Below, the outward shift of the neighbours, maximum shift of a host atom and defect formation energy of 12 point defects in crystals that contain yttrium are shown. These values were obtained from SevenNet-l3i5 calculations in SevenNet.

| crystal | crystal structure | defect | mean outward shift of neighbours (Å) | max. shift of a host atom (Å) | defect formation energy (eV) |
|---|---|---|---|---|---|
| Y2InN3 | I4/mmm | Y-on-In antisite, cell of 30 atoms | 0.005 | 0.043 | −4.009 |
| Y2Te2S | – | S-on-Te antisite, sheet, cell of 35 atoms | −0.051 | 0.056 | −1.164 |
| LaYAl2O6 | R32 | Y-on-La antisite, cell of 40 atoms | −0.096 | 0.096 | 0.140 |
| LaLuY2O6 | P3m1 | La-on-Y antisite (4-fold site), cell of 30 atoms | 0.074 | 0.086 | 0.347 |
| YNi2B2C | I4/mmm | C vacancy, cell of 29 atoms | 0.036 | 0.069 | 0.980 |
| YTaSi2O8 | I-4m2 | O vacancy (site 1 of 2), cell of 35 atoms | −0.261 | 0.356 | 5.288 |
| YScSi2O7 | C2/m | O vacancy (site 5 of 5), cell of 43 atoms | −0.266 | 0.267 | 6.263 |
| La2Lu2Y2O9 | P3m1 | O vacancy (next to 3 La, 3 Lu and 6 O), cell of 44 atoms | 0.008 | 0.175 | 6.558 |
| YSc2AlN4 | C2/m | Sc vacancy, cell of 31 atoms | 0.205 | 0.309 | 7.171 |
| YScInN3 | P3m1 | Sc vacancy, cell of 23 atoms | 0.140 | 0.150 | 7.948 |
| La5YO9 | P3m1 | La vacancy (site 4 of 5), cell of 44 atoms | 0.415 | 1.292 | 11.330 |
| LuY3O6 | R3 | Y vacancy (site 3 of 3), cell of 29 atoms | 0.297 | 0.337 | 12.729 |

Of all entries, the outward shift of the neighbours of the La vacancy in La5YO9 is largest (0.415 Å). That of the O vacancy in YScSi2O7 is smallest (−0.266 Å). Crystals with a larger outward shift of the neighbours mostly have a higher defect formation energy as well. This is a tendency, not a strict rule. Against this tendency, the defect formation energy of the Y-on-In antisite in Y2InN3 (−4.009 eV) is lower than that of the O vacancy in YScSi2O7 (6.263 eV), although the Y-on-In antisite in Y2InN3 has a larger outward shift of the neighbours (0.005 Å against −0.266 Å).

All defects are taken as neutral, and their energies refer to atoms exchanged with the pure elements.